Using CP2K 2026.2 with PBE, we calculated the Poisson's ratio and Debye temperature of 6 crystals of space group Cmmm that contain tungsten. The table summarizes the values. The mean atomic mass is taken from the formula of each crystal and was not calculated.

```
crystal  Poisson's ratio  elastic Debye temperature (K)  mean atomic mass (u)
W2MoO9              0.23                          595.4                  50.6
WSiGe               0.17                          515.3                  94.9
WMo                 0.30                          400.8                 139.9
ReW                 0.31                          361.8                 185.0
NbW                 0.35                          317.1                 138.4
TaW                 0.36                          270.5                 182.4
```

The Poisson's ratio and the Debye temperature mostly move in opposite directions. A crystal with a higher Poisson's ratio usually has a lower Debye temperature. Comparing W2MoO9 with WSiGe shows an exception. The Poisson's ratio of W2MoO9 is higher (0.23 against 0.17), while its Debye temperature is higher (595.4 K against 515.3 K).